Band gaps across crystals of three elements

Tabulated are calculated band gaps (PBE, ABINIT 10.8.3) for 7 crystals of three elements. Before these calculations, each structure was relaxed with PBEsol. Mean atomic masses are taken from the formulas rather than computed.

\begin{tabular}{lrrr}
\hline
crystal & structure & mean atomic mass (u) & band gap (eV) \\
\hline
Ta3CN2 & P-6m2 & 97.1 & 0.000 \\
RbHgH3 & cubic perovskite & 57.8 & 0.000 \\
HfTiN2 & P4/mmm & 63.6 & 0.000 \\
WSnO5 & Pm & 54.6 & 0.407 \\
Mg2SbCl & P3m1 & 51.5 & 0.971 \\
CaTiO3 & I4/mcm & 27.2 & 2.445 \\
YNbO4 & P2\_1 & 41.0 & 2.632 \\
\hline
\end{tabular}

Crystals that contain oxygen (3 in total) average 1.828 eV in band gap, the others 0.243 eV. A higher mean atomic mass tends to go with a smaller band gap. Counter to this, the band gap of YNbO4 (2.632 eV) is larger than that of CaTiO3 (2.445 eV), although YNbO4 has the higher mean atomic mass (41.0 u against 27.2 u).